## Degree of spin polarisation near the Fermi level, net spin moment per atom and mean nearest-neighbour distance across crystals of space group Pmm2

We calculated the degree of spin polarisation near the Fermi level, net spin moment per atom and mean nearest-neighbour distance of 6 crystals of space group Pmm2 with PBE, using GPAW, and collected the results in the table below.

| crystal | degree of spin polarisation (%) | net moment per atom (μB) | mean nearest-neighbour distance (Å) |
|---|---|---|---|
| ZrCrS2 | 44.0 | 0.533 | 2.5244 |
| Fe3Ni5 | 64.4 | 1.375 | 2.4898 |
| Co2NiCu | 68.7 | 0.977 | 2.4888 |
| Nb3Cr3Ga2 | 8.5 | 0.053 | 2.4578 |
| KTiSeO | 98.6 | 0.250 | 2.2731 |
| CrWSiN | 24.0 | 0.095 | 2.1692 |

Crystals with a larger net spin moment per atom tend to have a larger mean nearest-neighbour distance as well. The tendency does not hold for Fe3Ni5 and ZrCrS2. With 1.375 μB, Fe3Ni5 has a larger net spin moment per atom than ZrCrS2 (0.533 μB), while its mean nearest-neighbour distance, 2.4898 Å, is smaller than that of ZrCrS2 (2.5244 Å).